## Calculated ionisation energy, minimum direct gap and electron affinity across films that contain oxygen

This table gives the ionisation energy, minimum direct gap and electron affinity of 11 films that contain oxygen. Every value was computed with HSEsol using VASP. All crystal structures had been relaxed with r2SCAN before these calculations.

```json
[
  {"crystal": "Y2O3(0001)", "crystal structure": "P-3m1", "film": "5.8 Å", "ionisation energy (eV)": 7.47, "minimum direct gap (eV)": 5.559, "electron affinity (eV)": 2.138},
  {"crystal": "Sc2HfGeO7(010)", "crystal structure": "Cm", "film": "13.2 Å", "ionisation energy (eV)": 7.80, "minimum direct gap (eV)": 5.546, "electron affinity (eV)": 2.257},
  {"crystal": "Y2ScAlO6(11-20)", "crystal structure": "P-6m2", "film": "7.1 Å", "ionisation energy (eV)": 6.15, "minimum direct gap (eV)": 4.615, "electron affinity (eV)": 1.541},
  {"crystal": "MgV2O6(010)", "crystal structure": "C2/m", "film": "6.9 Å", "ionisation energy (eV)": 8.82, "minimum direct gap (eV)": 4.294, "electron affinity (eV)": 4.521},
  {"crystal": "CaTiO3(001)", "crystal structure": "Pnma", "film": "8.0 Å", "ionisation energy (eV)": 7.17, "minimum direct gap (eV)": 3.706, "electron affinity (eV)": 3.460},
  {"crystal": "MgZnO2(11-20)", "crystal structure": "R-3m", "film": "7.5 Å", "ionisation energy (eV)": 5.80, "minimum direct gap (eV)": 2.324, "electron affinity (eV)": 3.552},
  {"crystal": "SrBiIO2(100)", "crystal structure": "Cmcm", "film": "8.8 Å", "ionisation energy (eV)": 6.29, "minimum direct gap (eV)": 1.905, "electron affinity (eV)": 4.389},
  {"crystal": "Cu2O(111)", "crystal structure": "Pn-3m", "film": "12.1 Å", "ionisation energy (eV)": 5.70, "minimum direct gap (eV)": 1.822, "electron affinity (eV)": 3.873},
  {"crystal": "PbO2(110)", "crystal structure": "rutile", "film": "7.1 Å", "ionisation energy (eV)": 8.80, "minimum direct gap (eV)": 1.319, "electron affinity (eV)": 7.481},
  {"crystal": "LaZnSbO(100)", "crystal structure": "P4/nmm", "film": "4.2 Å", "ionisation energy (eV)": 3.95, "minimum direct gap (eV)": 1.252, "electron affinity (eV)": 2.705},
  {"crystal": "LiGaPb2O6(10-10)", "crystal structure": "P-31m", "film": "18.7 Å", "ionisation energy (eV)": 7.45, "minimum direct gap (eV)": 1.074, "electron affinity (eV)": 6.376}
]
```

As a rule, though not always, the entries with a larger minimum direct gap show a smaller electron affinity. For MgV2O6(010) (minimum direct gap 4.294 eV, electron affinity 4.521 eV) and LaZnSbO(100) (minimum direct gap 1.252 eV, electron affinity 2.705 eV), the tendency fails: the larger minimum direct gap belongs to MgV2O6(010), yet its electron affinity is larger.